The table lists the volume per atom and density of 11 crystals of space group I4/mmm, calculated with PBEsol in VASP 6.6.1. The mean atomic mass in the table was not a calculated result but followed from the formula.

| crystal | volume per atom (Å³) | mean atomic mass (u) | density (g/cm³) |
|---|---|---|---|
| Fe2CoO3 | 9.5 | 36.44 | 6.40 |
| Li3Ag2F5 | 10.4 | 33.16 | 5.31 |
| Ba2NbFeO6 | 13.1 | 51.94 | 6.58 |
| La2Cu2PbO6 | 13.3 | 64.37 | 8.03 |
| Ti4AlCu3 | 14.2 | 51.14 | 5.98 |
| ZrPb2O4 | 15.5 | 81.37 | 8.71 |
| Li3Zn | 15.9 | 21.55 | 2.25 |
| BaCaPd4As4 | 19.9 | 90.28 | 7.54 |
| EuReBiSb | 24.0 | 167.23 | 11.55 |
| YbPd2Pb2 | 24.2 | 160.06 | 10.97 |
| La2As | 27.6 | 117.58 | 7.08 |

A higher density tended to go with a higher mean atomic mass. La2Cu2PbO6 (density 8.03 g/cm³, mean atomic mass 64.37 u) and La2As (density 7.08 g/cm³, mean atomic mass 117.58 u) did not fit: the crystal with the higher density had the lower mean atomic mass. Density is mean atomic mass divided by volume per atom. For La2As the heavier atoms were outweighed by a larger volume per atom, 27.6 Å³ compared with 13.3 Å³ for La2Cu2PbO6, so La2As was the less dense of the two. Some of the crystals here exist only on paper, and the calculations did not indicate which of them can be made.